**Table of defect formation energy, maximum shift of a host atom, outward shift of the neighbours and gap between filled and empty levels for point defects in crystals that contain carbon**

This table collects calculated defect formation energy, maximum shift of a host atom, outward shift of the neighbours and gap between filled and empty levels for 9 point defects in crystals that contain carbon. The method throughout is PBEsol, and the program is VASP 6.6.1.

```
crystal,crystal structure,defect,defect formation energy (eV),max. shift of a host atom (Å),mean outward shift of neighbours (Å),gap between filled and empty levels (eV)
TiSi4C5,Cm,"C-on-Si antisite (site 4 of 4), cell of 30 atoms",3.7,0.260,-0.2,1.2
SiSnC2,P3m1,"Sn-on-Si antisite (site 1 of 2), cell of 32 atoms",1.6,0.181,0.2,1.1
Si5GeC6,P3m1,"Ge-on-Si antisite (site 4 of 5), cell of 48 atoms",1.3,0.067,0.1,1.6
SiC2,P3m1,"Si-on-C antisite (site 3 of 4), −1.2% biaxial strain in the (0001) plane, cell of 24 atoms",6.3,0.353,0.4,0.0
TiSiC2,P6_3mc,"C-on-Si antisite, cell of 32 atoms",4.7,0.297,-0.2,0.7
Si3Sn2C5,R3m,"C vacancy (site 4 of 5), cell of 29 atoms",3.6,0.236,0.0,0.0
SiC,P6_3mc,"C-on-Si antisite (site 1 of 3), cell of 48 atoms",3.3,0.227,-0.2,1.4
Y3TlC,Pm-3m,"C vacancy, cell of 39 atoms",1.3,0.069,0.1,0.0
LaCI,–,"La vacancy, sheet, cell of 23 atoms",4.8,0.324,0.2,0.0
```

The maximum shift of a host atom ranges from 0.067 Å for the Ge-on-Si antisite in Si5GeC6 to 0.353 Å for the Si-on-C antisite in SiC2. Broadly, the maximum shift of a host atom follows the defect formation energy: a higher defect formation energy mostly goes with a larger maximum shift of a host atom.